In this table, 10 crystals that contain selenium appear with their transverse speed of sound and band gap. None of the numbers were measured. All were calculated with PBEsol in the unnamed code.

| crystal | structure | transverse speed of sound (km/s) | band gap (eV) |
|---|---|---|---|
| Li2In2SeS3 | C2 | 2.0 | 1.96 |
| LiGa2AgSe4 | I-4 | 1.9 | 1.22 |
| Zn5Cd2Se7 | R3m | 2.1 | 0.74 |
| MgCuAgSiSe4 | I-4 | 2.0 | 0.66 |
| ZnAu2SiSe2S2 | C2 | 1.7 | 0.62 |
| Mg6Te5Se | C2/m | 2.7 | 0.52 |
| RuTeSe | Pmn2_1 | 3.0 | 0.48 |
| Cu2GeSe3 | Cm | 1.7 | 0.00 |
| In2TeSe | P4/mmm | 1.9 | 0.00 |
| MoSe2 | Pa-3 | 2.6 | 0.00 |

As far as this table goes, band gap does not follow transverse speed of sound in any clear way.